The following table gives calculated formation energy, volume per atom and density for 10 crystals of space group Cm. The calculations used PBEsol and were carried out with the unnamed plane-wave code. Unlike the other columns, the mean atomic mass is obtained from the formula alone.

```
crystal	formation energy (eV/atom)	mean atomic mass (u)	volume per atom (Å³)	density (g/cm³)
Si5C7	0.40	18.71	10.4	2.977
GdAl2GaO6	-2.69	37.69	11.3	5.552
Cu2GeSe3	-0.17	72.77	21.4	5.658
In3Ag5O4	-0.23	78.98	18.5	7.093
Zr8C3N5	-1.59	52.24	12.2	7.137
ZnHg3Te2SeS	-0.24	129.17	28.8	7.441
VW3O8	-1.96	60.87	11.7	8.610
Fe3CoNiPd	0.02	65.26	11.6	9.318
PdPt3Si4	-0.71	100.50	14.8	11.280
Ta4Co6CuAg	-0.03	104.07	12.9	13.352
```

ZnHg3Te2SeS shows the largest volume per atom in the set, 28.8 Å³, while Si5C7 shows the smallest, 10.4 Å³. Crystals with a larger volume per atom tend to have a higher mean atomic mass as well, although the relation is not strict. The tendency does not hold for Cu2GeSe3 and Ta4Co6CuAg. Although the volume per atom of Cu2GeSe3 is larger (21.4 Å³ compared with 12.9 Å³), its mean atomic mass, 72.77 u, is lower than that of Ta4Co6CuAg, 104.07 u. Zr8C3N5 and Fe3CoNiPd also do not follow the tendency. The volume per atom of Zr8C3N5 is 12.2 Å³ and that of Fe3CoNiPd is 11.6 Å³, so Zr8C3N5 has the larger volume per atom. Its mean atomic mass, however, is 52.24 u, which is lower than the 65.26 u of Fe3CoNiPd.

Not every crystal listed here has necessarily been made, and calculations of this kind cannot establish whether it can be. Some are known only on paper.